MACE 0.3.16 calculations with MACE-MPA-0 give the formation energy, mean nearest-neighbour distance and density of the 11 crystals that contain bismuth listed here. Unlike the other columns, the mean atomic mass is fixed by the formula alone.

```
crystal         structure  formation energy (eV/atom)  mean atomic mass (u)  mean nearest-neighbour distance (Å)  density (g/cm³)
NaTi2BiO6            C2/m                      −2.568                 42.37                                 1.96            4.414
Sr2NbBiO6            Amm2                      −2.528                 57.31                                 2.05            3.902
NaHf2BiO6            P4mm                      −2.806                 68.49                                 2.12            7.928
Sn2Pb4Bi2O13         Imm2                      −1.369                 80.58                                 2.17            8.483
NaBiO3                R-3                      −1.326                 55.99                                 2.18            6.183
Bi2O3               P-4b2                      −1.174                 93.19                                 2.19            8.201
BaNaSnBiO6          F-43m                      −1.738                 58.40                                 2.26            6.549
ScBiSeO2             I4mm                      −2.003                 72.98                                 2.38            7.041
Al3Ga3Bi2SbAs3         Cm                      −0.176                 87.88                                 2.55            5.342
PdPt3BiSb7             R3                      −0.411                146.08                                 2.72           10.133
CaZrBi2              R-3m                      −0.562                137.32                                 3.08            7.544
```

Density and mean atomic mass tend to increase together across the table. An exception is NaHf2BiO6: its density is higher than that of Al3Ga3Bi2SbAs3 (7.928 g/cm³ against 5.342 g/cm³), yet its mean atomic mass is lower (68.49 u against 87.88 u). Al3Ga3Bi2SbAs3 is less dense than NaHf2BiO6 despite its heavier atoms, because they take up more room (27.3 Å³ against 14.3 Å³ per atom).